This table gives calculated volume per atom and density of 8 crystals of space group C2/m that contain gold. The calculations were done with PET-MAD-S 1.6 in UPET 0.3.1. Mean atomic masses are taken from the formulas, not from the calculations.

```
crystal    volume per atom (Å³)  density (g/cm³)  mean atomic mass (u)
Ag2Au3Sn                  18.69           13.705                 154.2
AgAu4                     17.74           16.772                 179.2
NaAu3S2                   23.47            7.996                 113.0
RbAu3S2                   28.45            7.203                 123.4
Au3Pd                     17.07           16.962                 174.3
Na6LiAuS4                 22.75            2.859                  39.2
KAu3S2                    26.67            7.204                 115.7
Au2P3                     19.13            8.454                  97.4
```

At 28.45 Å³, the volume per atom of RbAu3S2 is the largest in the table. At 17.07 Å³, that of Au3Pd is the smallest. For most crystals, the larger the volume per atom, the lower the density.

KAu3S2 and Na6LiAuS4 go against this. KAu3S2 has the larger volume per atom (26.67 Å³ against 22.75 Å³), yet its density, 7.204 g/cm³, is higher than that of Na6LiAuS4, 2.859 g/cm³. Density is mean atomic mass over volume per atom. For KAu3S2, the mean atomic mass is 115.7 u, against 39.2 u for Na6LiAuS4. This is why KAu3S2 is the denser of the two, even though its atoms take up more room. The values NaAu3S2 23.47 Å³, KAu3S2 26.67 Å³, RbAu3S2 28.45 Å³ show the volume per atom rising at each step down the group.